### Comparing films that contain chlorine by mean nearest-neighbour distance and surface energy

Here are 16 films that contain chlorine with their mean nearest-neighbour distance and surface energy. Every value comes from a PET-MAD-S 1.6 calculation run in UPET 0.3.1.

\begin{tabular}{lrrrr}
\hline
crystal & crystal structure & film & mean nearest-neighbour distance (Å) & surface energy (J/m²) \\
\hline
K5Br2Cl3(100) & C2/m & 19.9 Å & 3.099 & 0.37 \\
ZrBN2Cl(100) & I-4m2 & 5.9 Å & 1.743 & 0.75 \\
ZrBrCl(100) & P4/nmm & 7.0 Å & 2.588 & 0.02 \\
Cd2AsCl(11-20) & R3m & 4.4 Å & 2.530 & 0.20 \\
ZnCl2(100) & Pna2\_1 & 9.6 Å & 2.204 & 0.33 \\
CaCdAsCl(11-20) & P-6m2 & 7.0 Å & 2.632 & 0.29 \\
LiCl(001) & rock salt & 7.6 Å & 2.495 & 0.19 \\
FeAsCl(010) & Pmn2\_1 & 17.2 Å & 2.264 & 1.78 \\
BaClF(100) & P4/nmm & 10.9 Å & 2.771 & 0.52 \\
Na3Ag2Cl5(11-20) & R-3m & 4.0 Å & 2.626 & 0.25 \\
KClO3(010) & P2\_1/m & 11.2 Å & 1.733 & 0.23 \\
TlCl(001) & rock salt & 12.7 Å & 2.981 & 0.07 \\
LiCuBrCl(11-20) & P3m1 & 7.8 Å & 2.310 & 0.12 \\
Cs2HfCl6(111) & Fm-3m & 11.9 Å & 2.715 & 0.07 \\
Na2MgCl4(100) & Pbam & 6.9 Å & 2.531 & 0.37 \\
CsMgCl3(11-20) & P6\_3/mmc & 7.4 Å & 2.669 & 0.19 \\
\hline
\end{tabular}

In this table, mean nearest-neighbour distance and surface energy show no clear connection. No crystal in the table exceeds the mean nearest-neighbour distance of K5Br2Cl3(100), at 3.099 Å, and none falls below that of KClO3(010), at 1.733 Å.